### Table of electron affinity, minimum direct gap and ionisation energy for films with (110) faces

The following 13 films with (110) faces were calculated with RPBE. The program was GPAW. The table shows their electron affinity, minimum direct gap and ionisation energy. The structures used here come from an earlier relaxation with PBE.

```
crystal       crystal structure              film  electron affinity (eV)  minimum direct gap (eV)  ionisation energy (eV)
BN(110)             zinc blende            11.5 Å                   4.007                     3.00                   6.532
Si(110)                    Ia-3  11.8 Å, H-capped                   4.121                     0.19                   4.311
ZnS(110)            zinc blende             7.7 Å                   3.516                     2.55                   6.064
ZrSnSe4(110)               Imma             8.2 Å                   5.280                     0.37                   5.652
NaAgO(110)         half-Heusler             8.1 Å                   3.153                     0.15                   3.308
CsKF2(110)               P4/mmm             8.8 Å                   0.852                     4.22                   5.073
AlAs(110)           zinc blende             4.1 Å                   3.389                     2.26                   5.415
SiGeO4(110)              C222_1            15.2 Å                   3.606                     4.27                   7.846
SiSn(110)           zinc blende  10.7 Å, H-capped                   3.311                     1.27                   4.421
BeS(110)            zinc blende             5.2 Å                   2.334                     4.22                   6.255
SiCO4(110)               C222_1             9.0 Å                   3.544                     4.95                   8.433
SiC(110)            zinc blende   7.8 Å, H-capped                   2.810                     2.28                   4.964
HgSe(110)           zinc blende             8.9 Å                   4.543                     0.71                   5.252
```

Among these crystals, the ionisation energy of SiCO4(110) is highest, namely 8.433 eV. That of NaAgO(110) is lowest, namely 3.308 eV. A trend is visible. Crystals with a larger minimum direct gap mostly show a higher ionisation energy.

Compare SiC(110) and ZrSnSe4(110). The minimum direct gap of SiC(110) is larger, at 2.28 eV against 0.37 eV. Yet its ionisation energy is lower: 4.964 eV against 5.652 eV. CsKF2(110) is a further exception. Its minimum direct gap is larger than that of ZnS(110), 4.22 eV against 2.55 eV. Yet its ionisation energy is lower, 5.073 eV against 6.064 eV. The crystals CsKF2(110) and SiGeO4(110) have almost equal minimum direct gap (4.22 eV and 4.27 eV). Yet their ionisation energy is clearly different (5.073 eV and 7.846 eV).